Densities of crystals of two elements

We calculate the densities of 7 crystals of two elements. We use PBE and run the calculations in VASP. The table below shows the results. The mean atomic mass is not a calculated result. It follows from the formula alone.

| crystal | structure | density (g/cm³) | mean atomic mass (u) |
|---|---|---|---|
| FePt5 | P-6m2 | 18.9 | 171.87 |
| Hf5F | P-43m | 10.4 | 151.91 |
| AgI2 | P6/mmm | 5.5 | 120.56 |
| In3As | Cmmm | 6.6 | 104.85 |
| Ta2Al5 | Cmmm | 6.8 | 70.97 |
| AlSe3 | I4/mmm | 4.2 | 65.97 |
| Zn3Cl | Cu3Au type | 4.8 | 57.90 |

FePt5 has the highest density in the table, at 18.9 g/cm³. AlSe3 has the lowest, at 4.2 g/cm³. Crystals with a higher density mostly have a higher mean atomic mass as well. An exception is Ta2Al5 against AgI2. Its density is higher (6.8 g/cm³ against 5.5 g/cm³), yet its mean atomic mass is lower (70.97 u against 120.56 u). AgI2 has heavier atoms than Ta2Al5, but it is still less dense. The reason is space: 36.1 Å³ per atom for AgI2, 17.4 Å³ for Ta2Al5. With density as mass over volume per atom, the larger volume wins.